Band gaps of crystals that contain potassium

For this exercise I calculated the band gaps of 9 crystals that contain potassium with PBE, running FLEUR MaX-R8.1, and collected the results in the table below. For the structures themselves I relied on a prior relaxation with r2SCAN. The mean atomic mass in the table is not a result of the calculations. It follows from the formula alone.

| crystal | band gap (eV) | mean atomic mass (u) |
|---|---|---|
| KIn2SbC (P4mm) | 0.000 | 81 |
| KAg3Se2 (C2/m) | 0.000 | 87 |
| KIn2PC (P4mm) | 0.000 | 62 |
| KIn2AsC (P4mm) | 0.000 | 71 |
| K2PtCl6 (Fm-3m) | 1.727 | 54 |
| KNaSe (half-Heusler) | 2.073 | 47 |
| KNbO3 (R3m) | 2.351 | 36 |
| K2S (antifluorite) | 2.377 | 37 |
| RbKSr2Cl6 (Cmmm) | 4.850 | 51 |

I split the table into the 3 crystals that contain indium and the remaining ones. Their mean band gaps are 0.000 eV and 2.230 eV. On the whole, mean atomic mass falls as band gap rises in this table, though not in every case. Among the exceptions I count RbKSr2Cl6 and KNbO3. Here the crystal with the larger band gap, RbKSr2Cl6 (4.850 eV against 2.351 eV), has the higher mean atomic mass (51 u against 36 u).

As is usual for PBE, the calculated band gaps tend to be smaller than the measured ones. Calculations of this kind do not tell us whether all of these crystals can be made, and some of them exist only on paper.